The table below lists the change in volume per atom and distance to the site's neighbours of 8 point defects in crystals that contain selenium, all calculated with r2SCAN in VASP.

| crystal | crystal structure | defect | change in volume (%) | mean distance to neighbours (Å) |
|---|---|---|---|---|
| Cd2HgTe2Se | P3m1 | Zn-doped, cell of 24 atoms | -1.829 | 2.614 |
| PbSe2 | I4/mcm | S-doped, cell of 24 atoms | -0.792 | 2.241 |
| Zn5Se2S3 | R3m | 11.1% P | 0.164 | 2.311 |
| Al2GaInSe6 | Cm | 25% Ge | 1.007 | 2.503 |
| Zn3Se2S | P3m1 | As-doped, cell of 24 atoms | 1.076 | 2.403 |
| Cd3Te2Se | I-4m2 | 20% Cl | 1.115 | 2.847 |
| NaCrSe2 | R-3m | 25% Mg | 1.584 | 2.668 |
| Cd3Se2S | P-3m1 | Sb-doped, cell of 24 atoms | 3.089 | 2.887 |

There is a clear tendency here: where the distance to the site's neighbours is larger, the change in volume per atom is usually larger too. A departure from this is found for Zn-doped Cd2HgTe2Se and Zn5Se2S3 with 11.1% P. Although the distance to the site's neighbours of Zn-doped Cd2HgTe2Se is larger (2.614 Å versus 2.311 Å), its change in volume per atom is smaller (-1.829 % versus 0.164 %). Reading down the change in volume per atom column, Sb-doped Cd3Se2S has the largest value at 3.089 %, and Zn-doped Cd2HgTe2Se has the smallest at -1.829 %.